We calculated the formation energy and Debye temperature of 13 crystals that contain selenium with PET-OMat-S as implemented in UPET, and the values are collected in the table. The mean atomic mass in the table was obtained from the chemical formula and was not a result of the calculations.

| crystal | mean atomic mass (u) | formation energy (eV/atom) | elastic Debye temperature (K) |
|---|---|---|---|
| Ca3SeC (Pm-3m) | 42.2 | -0.581 | 432.30 |
| V2SeS (P-6m2) | 53.2 | -0.670 | 504.21 |
| BaLi2SnSe4 (I-42m) | 73.2 | -1.180 | 199.70 |
| Mg2Cd3TeSe4 (Cm) | 82.9 | -0.815 | 195.13 |
| Cd5Se2S3 (I-4m2) | 81.6 | -0.634 | 205.11 |
| Cd2TeSe (P-4m2) | 107.8 | -0.532 | 168.51 |
| Ge4SnSe3S2 (R-3m) | 71.0 | -0.236 | 284.24 |
| V2Se5 (Pbam) | 71.0 | -0.287 | 262.66 |
| Zn6Se5S (P31m) | 68.3 | -0.724 | 275.78 |
| SeS3 (Im-3m) | 43.8 | 0.487 | 284.88 |
| Ta3NbSe8 (C2/m) | 105.6 | -0.611 | 303.15 |
| ZnCd5Te4Se2 (P3m1) | 108.0 | -0.502 | 171.57 |
| Al2Se2S (Imm2) | 48.8 | -0.910 | 257.97 |

- The mean atomic mass tended to be lower where the Debye temperature was higher, with some exceptions.
- For Ta3NbSe8 and Al2Se2S, the relation was reversed: Ta3NbSe8 had the higher Debye temperature (303.15 K, compared with 257.97 K), yet its mean atomic mass (105.6 u) was higher than that of Al2Se2S (48.8 u).
- Averaged over the 4 crystals that contain cadmium, the Debye temperature was 185.08 K, whereas the average over the rest was 311.65 K.